# Calculated maximum gap near the Fermi level and maximum atomic spin moment for point defects in crystals that contain nitrogen

HSE06 calculations in the unnamed plane-wave code supplied the maximum gap near the Fermi level and maximum atomic spin moment of the 15 point defects in crystals that contain nitrogen in the following table. Structural relaxation preceded these calculations and was done with PBE.

```
crystal    crystal structure                                                             defect  max. gap near the Fermi level (eV)  max. spin moment of an atom (μB)
Ge2SiN4                   Pm                                         Al-doped, cell of 42 atoms                                 3.4                               0.3
Ti3Si3N8                 P-6                                          B-doped, cell of 42 atoms                                 2.3                               0.4
MgZnSi2N4               P2_1                   Si-on-N antisite (site 2 of 4), cell of 32 atoms                                 2.2                               0.2
Si3Ge3N8                  Pm                         Si vacancy (site 1 of 3), cell of 27 atoms                                 2.0                               0.5
ScAlN2                Pmn2_1                                       Sc vacancy, cell of 31 atoms                                 1.7                               0.6
BN               zinc blende                                   N interstitial, cell of 33 atoms                                 1.7                               0.3
ScAlIn2N4              P-42m                                                           12.5% Cd                                 1.5                               0.2
GaAlN2                    Cm                                  Ga interstitial, cell of 49 atoms                                 1.5                               0.1
Si2GeN4                I-42d                                        N vacancy, cell of 27 atoms                                 1.4                               0.1
TiPN3                   Amm2                                          C-doped, cell of 30 atoms                                 1.3                               0.3
Al2InN3               Cmc2_1                                       In vacancy, cell of 47 atoms                                 1.1                               0.5
Li3N                  P6/mmm  C-doped, +1% biaxial strain in the (0001) plane, cell of 32 atoms                                 0.7                               0.5
Sc2GaN3                 P3m1                         Sc vacancy (site 3 of 4), cell of 35 atoms                                 0.6                               0.6
InAlN2                    Cm                                         Si-doped, cell of 36 atoms                                 0.5                               0.2
AlIn3P3N                Amm2                         In vacancy (next to 1 N), cell of 31 atoms                                 0.2                               0.6
```

The largest maximum gap near the Fermi level belongs to Al-doped Ge2SiN4 (3.4 eV) and the smallest to the In vacancy in AlIn3P3N (0.2 eV). As far as this table goes, the maximum gap near the Fermi level does not follow the maximum atomic spin moment in any clear way. A mean maximum gap near the Fermi level of 2.3 eV is found for the 5 crystals that contain silicon, and of 1.1 eV for the rest.